Band gap, energy above the bulk and maximum atomic spin moment of sheets that contain chlorine

Listed here are 11 sheets that contain chlorine together with their band gap, energy above the bulk and maximum atomic spin moment, which were obtained from rVV10 calculations in VASP.

```
crystal	form	band gap (eV)	energy above the bulk (J/m²)	max. spin moment of an atom (μB)
MnCl3	2 layers	0.4	0.24	3.6
TiGaCl6	2 layers	0.3	0.26	0.7
MnFeCl4	single layer	0.0	0.27	4.4
CdNiCl4	single layer	1.4	0.27	1.5
MnZnCl4	2 layers	1.7	0.27	4.4
FeCl3	3 layers	0.3	0.28	3.8
MnNiBr2Cl2	2 layers	0.2	0.28	4.4
Cr3InCl4O4	single layer	1.0	0.29	2.8
MnCrAl2Cl4O4	single layer	0.3	0.29	3.7
CoCl2	3 layers	0.5	0.30	2.5
FeClO	2 layers	0.0	0.32	3.4
```

Of all entries, MnCl3 has the lowest energy above the bulk at 0.24 J/m², whereas FeClO reaches 0.32 J/m², the highest energy above the bulk listed. For these entries, knowing the energy above the bulk does not allow the band gap to be judged in any clear way. On average, crystals that contain oxygen (3 of them) show an energy above the bulk of 0.30 J/m², and the others one of 0.27 J/m².